Table of band gaps for crystals that contain lead

For 10 crystals that contain lead, the band gaps were calculated with WC using Quantum ESPRESSO 7.5 and are given below. Before the present calculations, all structures had been relaxed using r2SCAN. Unlike the other columns, the mean atomic mass is derived directly from the formula rather than calculated.

```
crystal    structure  band gap (eV)  mean atomic mass (u)
CsPbBr2Cl     P4/mmm           1.59                 107.1
MoPbO4        I4_1/a           2.70                  61.2
Nb6InPb         Pm-3           0.00                 109.9
CaRu2PbO6      I-42m           0.00                  54.5
NaLaPb2O6     P4/mmm           0.00                  67.2
TaPb2BiO6     P4/mmm           0.00                  90.0
CsPbBr3         Pnma           2.78                 116.0
Pb2SeS        Pmn2_1           0.31                 131.4
ZrSnPb2O6       P4mm           2.29                  72.0
Pb4Te2SeS     P4/mmm           0.00                 149.4
```

In the present data, the mean atomic mass and the band gap are not related in any evident way.